# The minimum direct gaps of crystals that contain magnesium

The table below gives the minimum direct gaps of 12 crystals that contain magnesium, calculated with LDA in Quantum ESPRESSO 7.5. The structures used had previously been relaxed with rev-vdW-DF2. Mean atomic masses are taken from the formulae and do not come from the calculations.

```
crystal            minimum direct gap (eV)  mean atomic mass (u)
MgPb3O4 (I4mm)                         2.2                 88.74
SrMgI4 (R-3m)                          2.0                103.25
MgGe2Sn3O6 (P4mm)                      2.0                 51.81
MgPb2O3 (P4mm)                         1.9                 81.12
MgSn2O3 (P4mm)                         1.6                 51.62
MgPbSeS (R3m)                          1.6                 85.63
MgGe2O3 (P4mm)                         1.5                 36.26
MgSn5O6 (P4mm)                         1.5                 59.49
MgSn3O4 (Cm)                           1.4                 55.55
MgPbSe2 (P3m1)                         1.3                 97.36
MgSnS2 (P4mm)                          1.1                 51.78
MgGeTe3 (Pm)                           0.3                 95.95
```

Of the crystals listed, MgPb3O4 has the largest minimum direct gap (2.2 eV) and MgGeTe3 the smallest minimum direct gap (0.3 eV). No clear pattern links the minimum direct gap to the mean atomic mass in these data.

In the series MgGe2O3 1.5 eV, MgSn2O3 1.6 eV, MgPb2O3 1.9 eV, the minimum direct gap rises at each step down the group. The mean minimum direct gap is 1.7 eV for the 7 crystals that contain oxygen and 1.3 eV for the remainder.